Mean nearest-neighbour distance and density for a set of crystals of three elements

Calculations with MACE-MPA-0, performed in MACE 0.3.16, yield the mean nearest-neighbour distance and density of the 7 crystals of three elements listed below. No calculation enters the mean atomic mass, which is given by the formula of each crystal.

```
crystal   structure  mean nearest-neighbour distance (Å)  density (g/cm³)  mean atomic mass (u)
TiTaIr4       F-43m                               2.7130            17.29                   166
BaWSb2       I4/mmm                               3.0051             8.16                   141
In6GeS        P-6m2                               2.7255             5.31                    99
CoCuRu2        Pmmm                               2.5890            10.68                    81
Mn3FeGe4         R3                               2.3981             7.94                    64
Ca2BrN         R-3m                               2.6256             3.50                    44
SiGe3C4       P-43m                               1.9552             5.11                    37
```

A higher mean atomic mass goes, as a rule, with a higher density. A counterexample is provided by BaWSb2 and CoCuRu2. The mean atomic mass is 141 u for BaWSb2 and 81 u for CoCuRu2, so that of BaWSb2 is higher. The density is 8.16 g/cm³ for BaWSb2 and 10.68 g/cm³ for CoCuRu2, so that of BaWSb2 is lower. The atoms of BaWSb2 take up more room than those of CoCuRu2, at 28.7 Å³ against 12.6 Å³ per atom. This is the reason why BaWSb2 is less dense despite its heavier atoms. With respect to the density, the extremes are TiTaIr4 at 17.29 g/cm³ and Ca2BrN at 3.50 g/cm³.